# Fermi velocity and volume per atom of crystals that contain aluminium

The table below gives the Fermi velocity and volume per atom of 8 crystals that contain aluminium. I calculated all values with RPBE in VASP 6.6.1.

| crystal | structure | mean Fermi velocity (×10⁵ m/s) | volume per atom (Å³) |
|---|---|---|---|
| MgAl | R-3m | 11.92 | 19.95 |
| AlPd | CsCl type | 10.39 | 14.86 |
| AlCu | P4/nmm | 8.74 | 14.17 |
| LiAl | Fd-3m | 5.51 | 16.44 |
| AlCo | R-3m | 3.29 | 12.68 |
| AlCo | P4/nmm | 3.09 | 12.84 |
| AlFeMo | I4mm | 2.81 | 13.46 |
| AlGaCo2 | P4/mmm | 2.47 | 12.07 |

The table shows a general trend of higher Fermi velocities in crystals with larger volumes per atom. AlFeMo does not fit this tendency: its volume per atom is larger than that of AlCo (R-3m) (13.46 Å³ against 12.68 Å³), yet its Fermi velocity is lower (2.81 ×10⁵ m/s against 3.29 ×10⁵ m/s). The volume per atom is largest for MgAl and smallest for AlGaCo2, with values of 19.95 Å³ and 12.07 Å³. With RPBE, volumes are usually slightly overestimated, which makes the densities slightly too low.